# Values of minimum optical phonon frequency, Debye temperature and density in crystals of three elements

For 12 crystals of three elements I have put together the minimum optical phonon frequency, Debye temperature and density below. None of these numbers are measured. They come from MACE-MPA-0 calculations run in MACE. Unlike the other columns, the mean atomic mass is simply worked out from the formula and is not a computed result.

```
crystal                     min. optical phonon at Γ (cm⁻¹)  elastic Debye temperature (K)  density (g/cm³)  mean atomic mass (u)
MnMoS3 (P2_1/m)                                        64.9                            278            4.658                    49
GeSeS (I2_12_12_1)                                     42.5                            204            3.776                    61
CoNi2Ru (P3m1)                                        105.2                            473            9.784                    69
NiCu2Ru (Pmm2)                                        101.9                            372            9.682                    72
Ni4SiSn3 (Pm)                                          83.0                            271            8.163                    77
CsHgCl3 (cubic perovskite)                             37.2                            164            4.623                    88
HfCo2Cu (P3m1)                                         42.3                            204           10.737                    90
Fe2PdIr (P4/mmm)                                       83.2                            358           12.370                   103
Fe5Pt2Os (Cmmm)                                        72.7                            344           13.461                   107
RuWGe2 (Heusler)                                       64.2                            252           12.153                   108
FeCo2Pt2 (I4/mmm)                                      65.4                            304           14.165                   113
AlGaIr2 (P4/mmm)                                       88.4                            330           14.356                   120
```

Of the crystals in the table, CoNi2Ru has the highest Debye temperature (473 K) and CsHgCl3 the lowest Debye temperature (164 K). As a rough guide, the crystals whose Debye temperature is higher are mostly also the ones whose minimum optical phonon frequency is higher.

An example that does not fit is FeCo2Pt2, whose Debye temperature of 304 K is higher than the 271 K of Ni4SiSn3, while its minimum optical phonon frequency, at 65.4 cm⁻¹, is lower than the 83.0 cm⁻¹ of Ni4SiSn3. If you separate out the 3 crystals that contain nickel, their mean Debye temperature is 372 K, compared with 271 K for the rest.